For 10 films that contain tellurium we calculated the minimum direct gap, electron affinity and ionisation energy with HSE06 in VASP, and the results are in the table below. The crystal structures had been relaxed with r2SCAN before these calculations.

\begin{tabular}{lrrrrr}
\hline
crystal & crystal structure & film & minimum direct gap (eV) & electron affinity (eV) & ionisation energy (eV) \\
\hline
SnPb2Te2Se(100) & Imm2 & 4.4 Å & 1.49 & 3.3 & 4.73 \\
PbTe(11-20) & NiAs type & 9.0 Å & 1.55 & 3.7 & 4.80 \\
Ge2Sb2Te5(010) & Cm & 9.0 Å & 0.17 & 4.7 & 4.83 \\
SnPb4Te5(11-20) & R-3m & 9.1 Å & 1.33 & 3.7 & 4.96 \\
HgCdTe2(11-20) & R3m & 7.0 Å & 1.71 & 3.8 & 5.53 \\
Hg5TeSe4(100) & I-4m2 & 4.4 Å & 1.75 & 3.9 & 5.66 \\
ZnCd4Te5(11-20) & R3m & 9.1 Å & 2.23 & 3.6 & 5.80 \\
Mg2Cd3Te5(11-20) & R3m & 9.2 Å & 2.56 & 3.5 & 6.03 \\
Cd2TeS(11-20) & R3m & 6.5 Å & 2.36 & 3.7 & 6.04 \\
MgTe(10-10) & NiAs type & 18.1 Å & 2.08 & 4.3 & 6.10 \\
\hline
\end{tabular}

On the whole, the ionisation energy and the minimum direct gap go up together: a higher ionisation energy tends to come with a larger minimum direct gap. The trend breaks for Ge2Sb2Te5(010) and SnPb2Te2Se(100). Ge2Sb2Te5(010) has an ionisation energy of 4.83 eV and SnPb2Te2Se(100) one of 4.73 eV, yet the minimum direct gap is 0.17 eV for Ge2Sb2Te5(010) and 1.49 eV for SnPb2Te2Se(100), so smaller for Ge2Sb2Te5(010).